In the following table you will find 8 films that contain oxygen together with their ionisation energy, electron affinity and minimum direct gap. All of these numbers were calculated with r2SCAN+rVV10 in the unnamed plane-wave code.

```
crystal           crystal structure    film  ionisation energy (eV)  electron affinity (eV)  minimum direct gap (eV)
Ba3Lu2O6(101)                I4/mmm  12.6 Å                   4.190                    1.20                    2.987
AlInCu2O4(10-10)              P-3m1  10.8 Å                   4.877                    4.23                    1.124
MgTiO3(0001)                    R-3  18.5 Å                   6.014                    1.98                    4.035
Nb2O5(010)                     Pmmn   6.4 Å                   6.088                    3.78                    3.247
TaInO4(001)                    P2/c   7.8 Å                   6.905                    3.69                    3.215
NaBiO3(11-20)                   R-3   8.4 Å                   7.233                    5.89                    1.342
ZrTiO4(100)                    Pmma   3.9 Å                   7.372                    4.09                    3.573
MgNiO3(0001)                    R-3   9.0 Å                   8.096                    6.35                    1.807
```

The highest ionisation energy in the table belongs to MgNiO3(0001), at 8.096 eV, and the lowest to Ba3Lu2O6(101), at 4.190 eV. Crystals with a higher ionisation energy mostly have a larger electron affinity as well. Compare TaInO4(001) with AlInCu2O4(10-10). Although TaInO4(001) has the higher ionisation energy, 6.905 eV against 4.877 eV, its electron affinity of 3.69 eV is smaller than that of AlInCu2O4(10-10), 4.23 eV.